### Films with (001) faces compared by net spin moment per atom and density of states near the Fermi level

What follows is a table of 9 films with (001) faces, each given with its net spin moment per atom and density of states near the Fermi level. None of these figures was measured: they come from calculations with r2SCAN, carried out in the unnamed code. The geometries were not optimised in these calculations but taken from an earlier relaxation with PBE.

\begin{tabular}{lrrrr}
\hline
crystal & crystal structure & film & net moment per atom (μB) & DOS within 0.2 eV of the Fermi level (states/eV per atom) \\
\hline
Mn2Fe5Ni7(001) & – & 9 Å, Mn at the surface & 2.00 & 0.816 \\
Fe5Ni7Cu2(001) & – & 9 Å, Cu at the surface & 1.44 & 0.789 \\
MnFe6(001) & C2/m & 11.3 Å & 2.86 & 0.781 \\
Fe(001) & bcc & 17.0 Å & 2.73 & 0.661 \\
Ni2Cu3Au(001) & – & 13 Å, Ni at the surface & 0.28 & 0.656 \\
FeGe(001) & P2\_13 & 9.3 Å & 1.10 & 0.645 \\
MnTe2(001) & – & 8 Å, Mn at the surface & 1.02 & 0.371 \\
TiV3O8(001) & Immm & 9.8 Å & 0.25 & 0.334 \\
SrRuO3(001) & Pnma & 11.2 Å & 0.40 & 0.247 \\
\hline
\end{tabular}

Crystals with a higher density of states near the Fermi level tend, on the whole, to have a larger net spin moment per atom as well. One departure from the rule concerns Mn2Fe5Ni7(001) and MnFe6(001). Although Mn2Fe5Ni7(001) has the higher density of states near the Fermi level (0.816 states/eV per atom, compared with 0.781 states/eV per atom), its net spin moment per atom of 2.00 μB is smaller than the 2.86 μB of MnFe6(001).